# Films with (100) faces and their calculated surface energy and mean nearest-neighbour distance

Calculated values of the surface energy and mean nearest-neighbour distance are reported for 16 films with (100) faces. All calculations were performed with LAMMPS 22 Jul 2025 at the EAM level.

| crystal | crystal structure | film | surface energy (J/m²) | mean nearest-neighbour distance (Å) |
|---|---|---|---|---|
| AgAu2Pt3(100) | C2 | 9.3 Å | 1.4 | 2.6905 |
| Fe3Ni2Pt(100) | Cmmm | 3.6 Å | 2.2 | 2.5068 |
| NiCu5(100) | C2/m | 18.4 Å | 1.5 | 2.5303 |
| TiW(100) | Cmmm | 11.0 Å | 2.3 | 2.7648 |
| Cu2Pt(100) | I4/mmm | 6.9 Å | 2.4 | 2.5139 |
| ZrAl3(100) | I4/mmm | 4.0 Å | 1.1 | 2.9111 |
| TiAl2Cu(100) | Imm2 | 8.2 Å | 1.4 | 2.7066 |
| TiCu(100) | P4/nmm | 6.3 Å | 1.7 | 2.5951 |
| Ta2WMo2(100) | C2/m | 19.6 Å | 2.4 | 2.7345 |
| CuAu(100) | Pmmn | 7.0 Å | 1.6 | 2.5639 |
| Ni2Au(100) | C2/m | 6.5 Å | 1.1 | 2.5327 |
| Ta2W(100) | Fmmm | 9.7 Å | 2.5 | 2.7495 |
| CoCu(100) | C2/m | 4.1 Å | 1.7 | 2.4842 |
| TaMo(100) | Cmmm | 11.2 Å | 2.5 | 2.7508 |
| TiMo6(100) | C2/m | 8.9 Å | 2.5 | 2.6596 |
| TiW4(100) | C2/m | 12.9 Å | 3.2 | 2.7133 |

A clear connection between surface energy and mean nearest-neighbour distance cannot be established from these data. The largest mean nearest-neighbour distance is found for ZrAl3(100) (2.9111 Å), the smallest for CoCu(100) (2.4842 Å).